The table below lists the maximum atomic spin moment and distance to the site's neighbours of 9 tin-doped crystals that contain oxygen, as calculated with PBEsol in the unnamed plane-wave code.

| crystal | crystal structure | defect | max. spin moment of an atom (μB) | mean distance to neighbours (Å) |
|---|---|---|---|---|
| LuVO4 | I4_1/a | Sn-doped, cell of 24 atoms | 0.12 | 1.9580 |
| BiSb3Br4O4 | – | Sn-doped, sheet, cell of 24 atoms | 0.15 | 2.2274 |
| Zn2CuAs2O8 | P-1 | Sn-doped, cell of 26 atoms | 0.43 | 1.9750 |
| ScNbO4 | P2/c | Sn-doped, cell of 48 atoms | 0.13 | 2.0654 |
| CaV2O6 | C2/m | Sn-doped, cell of 27 atoms | 0.66 | 2.0092 |
| CaAl2O4 | P2_1/m | Sn-doped, cell of 28 atoms | 0.16 | 2.1695 |
| Sc2AlGaO6 | R3 | Sn-doped, cell of 40 atoms | 0.15 | 2.1939 |
| LiSiBO4 | I-4 | Sn-doped, cell of 35 atoms | 0.11 | 2.0577 |
| Ti2MnFeO6 | R3 | Sn-doped, cell of 40 atoms | 3.83 | 2.0775 |

The largest distance to the site's neighbours in this set belongs to Sn-doped BiSb3Br4O4 (2.2274 Å), and the smallest distance to the site's neighbours belongs to Sn-doped LuVO4 (1.9580 Å). In this table, maximum atomic spin moment and distance to the site's neighbours show no clear relation to each other.